For 8 crystals of space group I4/mmm, the table shows the density and volume per atom. These were obtained from MACE-MPA-0 calculations in MACE 0.3.16. Unlike the other columns, the mean atomic mass comes from the formula alone.

| crystal | density (g/cm³) | mean atomic mass (u) | volume per atom (Å³) |
|---|---|---|---|
| Li2MnCl4 | 2.5 | 30.1 | 20.122 |
| Ca3Cu2Cl2O4 | 3.9 | 34.7 | 14.967 |
| Ba2CaGe4PbO12 | 6.9 | 50.2 | 12.031 |
| BaZrNbPbO6 | 7.1 | 62.5 | 14.638 |
| Ba2RuO4 | 6.6 | 62.8 | 15.909 |
| Co2Pd | 9.9 | 74.8 | 12.597 |
| CaMnBiAs | 6.3 | 94.7 | 24.932 |
| Ba4As2O | 5.0 | 102.2 | 33.730 |

The density is highest for Co2Pd, with 9.9 g/cm³. It is lowest for Li2MnCl4, with 2.5 g/cm³. The table shows an inverse link. A higher density mostly comes with a smaller volume per atom. CaMnBiAs and Ca3Cu2Cl2O4 go against this tendency. The density of CaMnBiAs is higher, 6.3 g/cm³ against 3.9 g/cm³. Yet its volume per atom is larger, 24.932 Å³ against 14.967 Å³. CaMnBiAs has the larger volume per atom, yet it is the denser of the two. The reason is the mean atomic mass, 94.7 u for CaMnBiAs and 34.7 u for Ca3Cu2Cl2O4. The heavier atoms more than make up for the extra volume.